Computed electron affinity and minimum direct gap across films that contain zinc

Below you'll find electron affinity and minimum direct gap of 6 films that contain zinc, as calculated with RPBE in VASP 6.6.1. For the structures themselves, a prior relaxation with PBE was used.

| crystal | crystal structure | film | electron affinity (eV) | minimum direct gap (eV) |
|---|---|---|---|---|
| BaZnPF(100) | P4/nmm | 8.3 Å | 2.43 | 1.259 |
| MgZnSeS(11-20) | P3m1 | 8.1 Å | 3.32 | 2.699 |
| ZnCdHgTe3(010) | – | 9 Å, Te at the surface | 3.92 | 1.130 |
| ZnCd2Se2S(010) | Cm | 8.4 Å | 4.06 | 1.695 |
| Zn2Cd2Hg2Te3Se3(010) | – | 9 Å, Se at the surface | 4.40 | 0.886 |
| ZnO(110) | zinc blende | 8.2 Å | 4.49 | 1.286 |

For Zn2Cd2Hg2Te3Se3(010) the minimum direct gap is 0.886 eV, the smallest in the set, whereas MgZnSeS(11-20) reaches 2.699 eV, the largest. For these crystals, knowing the electron affinity tells you little about the minimum direct gap. If you take the 3 crystals that contain selenium, their minimum direct gap averages 1.760 eV, while the rest come to 1.225 eV.